Calculations with optB88-vdW in SIESTA 5.4.2 gave the elastic constant C44, elastic constant C13 and density of 14 crystals of two elements, which are listed in the table.

```
crystal,C44 (GPa),C13 (GPa),density (g/cm³)
CoCl2 (R-3m),7.38,13,3.5
ZrS2 (P6_3mc),7.39,13,3.8
FeCl2 (R-3m),8.65,16,3.3
PbO (P4/nmm),14.46,17,8.6
HfTe2 (CdI2 type),15.53,16,7.7
TaTe4 (P4/mcc),18.19,13,7.4
PtSe2 (CdI2 type),19.13,26,8.8
HgTe (P3_121),23.71,31,8.6
PtS2 (CdI2 type),24.81,28,7.5
IrPb (P6/mmm),31.01,73,14.7
GaF3 (R-3c),70.71,53,4.7
AlF3 (R-3c),88.54,35,3.3
TiO2 (P4_2/mnm),116.63,155,4.2
SiO2 (P4_2/mnm),230.01,168,4.1
```

The elastic constant C44 mostly rose with the elastic constant C13 across the table. FeCl2 and TaTe4 went against this tendency. FeCl2 had the higher elastic constant C13 (16 GPa against 13 GPa), yet its elastic constant C44 (8.65 GPa) was lower than that of TaTe4 (18.19 GPa). IrPb and AlF3 did not follow the tendency either. Although IrPb had the higher elastic constant C13, 73 GPa to 35 GPa, its elastic constant C44 of 31.01 GPa was lower than the 88.54 GPa found for AlF3. For the 3 entries that contain oxygen, the mean elastic constant C44 came to 120.37 GPa. For the others it came to 28.64 GPa.